**Table of effective electron mass and minimum direct gap for crystals that contain oxygen**

Calculations with r2SCAN, performed in VASP, yield the effective electron mass and minimum direct gap of the 15 crystals that contain oxygen listed below. Structural relaxation preceded the calculations and was carried out with r2SCAN+rVV10. No calculation enters the mean atomic mass, which is given by the formula of each crystal.

```json
[
  {"crystal": "In2Ge2O5 (P-3m1)", "electron mass (mₑ)": 0.206, "mean atomic mass (u)": 51, "minimum direct gap (eV)": 0.64},
  {"crystal": "Ge3Sn5O8 (P4mm)", "electron mass (mₑ)": 0.257, "mean atomic mass (u)": 59, "minimum direct gap (eV)": 0.93},
  {"crystal": "Tl2O (R-3m)", "electron mass (mₑ)": 0.175, "mean atomic mass (u)": 142, "minimum direct gap (eV)": 0.94},
  {"crystal": "Lu2Ge2O5 (P-3m1)", "electron mass (mₑ)": 0.382, "mean atomic mass (u)": 64, "minimum direct gap (eV)": 1.01},
  {"crystal": "Pb3TeO6 (Cmcm)", "electron mass (mₑ)": 0.543, "mean atomic mass (u)": 85, "minimum direct gap (eV)": 1.41},
  {"crystal": "Mg2ZnSn3O6 (Pm)", "electron mass (mₑ)": 0.499, "mean atomic mass (u)": 47, "minimum direct gap (eV)": 1.63},
  {"crystal": "Mg2ZnGe3O6 (Pm)", "electron mass (mₑ)": 0.543, "mean atomic mass (u)": 36, "minimum direct gap (eV)": 1.97},
  {"crystal": "TaSn2BiO6 (Pmm2)", "electron mass (mₑ)": 0.642, "mean atomic mass (u)": 72, "minimum direct gap (eV)": 1.98},
  {"crystal": "ZnSnO2 (P4mm)", "electron mass (mₑ)": 0.502, "mean atomic mass (u)": 54, "minimum direct gap (eV)": 2.17},
  {"crystal": "ZnGeO2 (P4mm)", "electron mass (mₑ)": 0.561, "mean atomic mass (u)": 43, "minimum direct gap (eV)": 2.18},
  {"crystal": "MgSnO2 (P4/nmm)", "electron mass (mₑ)": 0.602, "mean atomic mass (u)": 44, "minimum direct gap (eV)": 2.31},
  {"crystal": "CdH2O2 (P-3m1)", "electron mass (mₑ)": 0.331, "mean atomic mass (u)": 29, "minimum direct gap (eV)": 2.64},
  {"crystal": "Sn2OF2 (C2/m)", "electron mass (mₑ)": 0.780, "mean atomic mass (u)": 58, "minimum direct gap (eV)": 2.73},
  {"crystal": "Pb2OF2 (C2/m)", "electron mass (mₑ)": 0.596, "mean atomic mass (u)": 94, "minimum direct gap (eV)": 3.19},
  {"crystal": "B2O3 (R-3c)", "electron mass (mₑ)": 0.686, "mean atomic mass (u)": 14, "minimum direct gap (eV)": 5.80}
]
```

The largest minimum direct gap in the table belongs to B2O3, with 5.80 eV, and the smallest to In2Ge2O5, with 0.64 eV. Crystals with a larger effective electron mass tend to have a larger minimum direct gap as well.

Of Pb3TeO6 and CdH2O2, it is Pb3TeO6 that has the larger effective electron mass (0.543 mₑ, against 0.331 mₑ for CdH2O2). Its minimum direct gap, however, is smaller: 1.41 eV against 2.64 eV. Averaged over the 5 crystals that contain germanium, the minimum direct gap is 1.35 eV, compared with 2.48 eV for the others.